# Point defects in crystals that contain nitrogen compared by substitution energy and maximum gap near the Fermi level

The table below gives the calculated substitution energy and maximum gap near the Fermi level of 14 point defects in crystals that contain nitrogen, obtained with PBE in VASP.

| crystal | crystal structure | defect | substitution energy (eV) | max. gap near the Fermi level (eV) |
|---|---|---|---|---|
| Ga5InN6 | P3m1 | As-doped, cell of 36 atoms | 2.200 | 0.582 |
| Ga2InN3 | P3m1 | Al-doped, cell of 36 atoms | -3.524 | 0.583 |
| ZnSiN2 | P3m1 | Ge-doped, cell of 36 atoms | 3.750 | 0.659 |
| Sc2InN3 | P-3m1 | C-doped, cell of 24 atoms | 3.241 | 0.821 |
| YSc2In2N5 | R3m | Zr-doped, cell of 40 atoms | 0.033 | 1.036 |
| Al3GaIn2N6 | Cm | Sn-doped, cell of 36 atoms | 4.174 | 1.080 |
| Sc4In3N7 | C2/m | C-doped, cell of 28 atoms | 3.428 | 1.230 |
| Ge3N4 | I-43d | Sn-doped, cell of 28 atoms | 0.990 | 1.320 |
| Si3Ge3N8 | Cc | V-doped, cell of 28 atoms | -0.836 | 1.505 |
| ScGaN2 | R-3m | Mg-doped, cell of 28 atoms | -0.638 | 1.551 |
| Al5Ga2InN8 | P-42m | Hg-doped, cell of 32 atoms | 6.962 | 1.561 |
| YAlInN3 | P3m1 | Zn-doped, cell of 54 atoms | 3.158 | 1.666 |
| AlGa5N6 | Cm | In-doped, cell of 48 atoms | 1.593 | 1.875 |
| Si3N4 | P31c | Ge-doped, cell of 28 atoms | 2.588 | 4.275 |

At the top end, Hg-doped Al5Ga2InN8 reaches a substitution energy of 6.962 eV, and at the bottom end Al-doped Ga2InN3 has -3.524 eV. We see no obvious link between substitution energy and maximum gap near the Fermi level in this set. All defects are neutral, with energies given for atoms exchanged with the pure elements.